### Computed minimum direct gaps for crystals that contain lutetium

Here we summarize mBJ calculations in VASP 6.6.1 of the minimum direct gaps for 10 crystals that contain lutetium. Structure relaxation had been done separately, with PBEsol. The column with the mean atomic mass needs no calculation, since it follows from the formula.

```
crystal,minimum direct gap (eV),mean atomic mass (u)
LuPO4 (I4_1/amd),8.4,44.99
LuTaGe2O6 (Fm-3m),2.4,59.72
LuYSi2O7 (C2),7.2,39.28
LaLuO3 (P-3m1),5.2,72.38
RbLuTe2 (I4/mcm),2.4,128.91
LuGaO3 (R3c),5.5,58.54
LuPO4 (P6_422),8.6,44.99
Lu2MgS4 (spinel),3.2,71.78
LiLuO2 (R-3m),6.2,53.48
LaLuO3 (R-3c),3.8,72.38
```

On the whole, a larger minimum direct gap goes with a lower mean atomic mass, but not in every case. The trend does not hold for LaLuO3 (P-3m1) and LuTaGe2O6. With 5.2 eV against 2.4 eV, LaLuO3 (P-3m1) has the larger minimum direct gap, and still its mean atomic mass, at 72.38 u, is higher than that of LuTaGe2O6, at 59.72 u.